We calculated the minimum direct gaps of 16 crystals that contain bismuth with HSE06@PBE in GPAW 26.7.0. The results are collected in the table. Structural relaxation was done separately, with PBEsol, before these calculations. The column with the mean atomic mass follows from the formula alone.

```
crystal            structure  mean atomic mass (u)  minimum direct gap (eV)
Cs2LiBiCl6             Fm-3m                  69.4                      5.0
BiSbO4                  C2/c                  65.8                      4.3
CsZr2BiO6             P4/mmm                  62.0                      4.1
Bi2O3                   R-3c                  93.2                      3.6
GaBiO3      cubic perovskite                  65.3                      3.0
GaBiO3                  Imma                  65.3                      2.9
YBi2ClO4              P4/mmm                  75.8                      2.8
BiSbO4                P2_1/c                  65.8                      2.6
YBiSbBrO4             I4/mmm                  70.4                      2.6
BiSI                    Pnma                 122.6                      2.5
AgBi2S3Cl             P2_1/m                  93.9                      2.0
KCaBi                 P4/nmm                  96.1                      1.6
Bi3Se4Br                C2/m                 127.8                      1.5
BiAsS4                I4_1/a                  68.7                      1.2
Pb2Bi2Te5                 Cm                 163.4                      0.4
Bi2Sb2Te5S                Cm                 133.2                      0.3
```

In this set, Bi2Sb2Te5S has the smallest minimum direct gap, 0.3 eV, and Cs2LiBiCl6 the largest, 5.0 eV. The minimum direct gap and the mean atomic mass tend to run in opposite directions: a larger minimum direct gap usually comes with a lower mean atomic mass. Cs2LiBiCl6 and GaBiO3 (Imma) run against this tendency. The minimum direct gap is 5.0 eV for Cs2LiBiCl6 and 2.9 eV for GaBiO3 (Imma), but the mean atomic mass of Cs2LiBiCl6, 69.4 u, is higher than that of GaBiO3 (Imma), 65.3 u. The comparison of Bi2O3 with BiSbO4 (P2_1/c) likewise departs from the trend: with a larger minimum direct gap of 3.6 eV against 2.6 eV, Bi2O3 still has a higher mean atomic mass, 93.2 u compared with 65.8 u. The 8 crystals that contain oxygen have a mean minimum direct gap of 3.2 eV. For the others, the mean is 1.8 eV.

Whether every crystal listed here can be synthesized is not established by these calculations. Some are known only as hypothetical structures.